For 8 point defects in crystals that contain zirconium I calculated the outward shift of the neighbours and maximum shift of a host atom with CHGNet 0.3.0 in the chgnet package. The results are in the table that follows.

```
crystal     crystal structure                                                      defect  mean outward shift of neighbours (Å)  max. shift of a host atom (Å)
Zr3HfO8                  Amm2           Hf-on-Zr antisite (site 2 of 2), cell of 24 atoms                                   0.0                          0.045
ZrHfTi2N2                Cmmm                                Zr vacancy, cell of 23 atoms                                   0.1                          0.090
Zr2HfTiSi4                 Pm                  Zr vacancy (site 1 of 2), cell of 31 atoms                                  -0.1                          0.127
ZrHf2Se3S3                  –  S vacancy (next to 2 Hf and 1 Zr), sheet, cell of 26 atoms                                   0.2                          0.270
ZrSi5C6                    R3           Zr-on-Si antisite (site 3 of 3), cell of 24 atoms                                   0.2                          0.282
ZrHfO4                  P-4m2                  O vacancy (next to 2 Hf), cell of 23 atoms                                   0.1                          0.286
ZrVF6                   Fm-3m                                Zr vacancy, cell of 31 atoms                                   0.3                          0.336
ZrSiC2                    R3m                                Si vacancy, cell of 27 atoms                                   0.5                          0.572
```

- I find the largest outward shift of the neighbours for the Si vacancy in ZrSiC2, 0.5 Å, and the smallest outward shift of the neighbours for the Zr vacancy in Zr2HfTiSi4, -0.1 Å.
- Sorting the table by maximum shift of a host atom puts most crystals in a similar order by outward shift of the neighbours, so a larger maximum shift of a host atom usually means a larger outward shift of the neighbours.
- I find that the O vacancy in ZrHfO4 and the S vacancy in ZrHf2Se3S3 break the tendency. The O vacancy in ZrHfO4 has the larger maximum shift of a host atom (0.286 Å to 0.270 Å), while its outward shift of the neighbours, 0.1 Å, is smaller than that of the S vacancy in ZrHf2Se3S3, 0.2 Å.
- Crystals that contain hafnium (5 of them) average 0.1 Å in outward shift of the neighbours, while the remaining ones average 0.3 Å.